The table lists longitudinal speed of sound, Young's modulus and Poisson's ratio for 11 crystals that contain zinc, calculated at the PBE level with SIESTA 5.4.2. Mean atomic masses are taken from the formulas rather than computed.

| crystal | longitudinal speed of sound (km/s) | Young's modulus (GPa) | Poisson's ratio | mean atomic mass (u) |
|---|---|---|---|---|
| ZnAlPd (half-Heusler) | 4.0 | 8.29 | 0.486 | 66 |
| MgZnCd2Te4 (Cm) | 3.4 | 37.62 | 0.341 | 103 |
| ZnCd4TeSe4 (R3m) | 3.5 | 38.67 | 0.355 | 96 |
| HgZnTe2 (R3m) | 3.1 | 41.93 | 0.324 | 130 |
| ZnHgS2 (P3m1) | 3.9 | 55.86 | 0.340 | 83 |
| Zn4TeSeS2 (P3m1) | 4.4 | 62.90 | 0.326 | 67 |
| LaZn3Si2 (P6/mmm) | 4.6 | 95.67 | 0.290 | 65 |
| KZnF3 (cubic perovskite) | 6.1 | 108.48 | 0.291 | 32 |
| HfZn4SnO8 (F-43m) | 5.6 | 127.63 | 0.361 | 49 |
| ZnCdO2 (P4/mmm) | 5.7 | 161.50 | 0.328 | 52 |
| ZnGeN2 (R3m) | 6.6 | 183.26 | 0.297 | 42 |

The longitudinal speed of sound ranges from 3.1 km/s for HgZnTe2 to 6.6 km/s for ZnGeN2. A higher mean atomic mass tends to go with a lower longitudinal speed of sound.

One departure: Zn4TeSeS2 exceeds ZnAlPd in mean atomic mass (67 u against 66 u), while its longitudinal speed of sound of 4.4 km/s is higher than the 4.0 km/s of ZnAlPd. Crystals that contain tellurium (4 in total) average 3.6 km/s in longitudinal speed of sound, the others 5.2 km/s.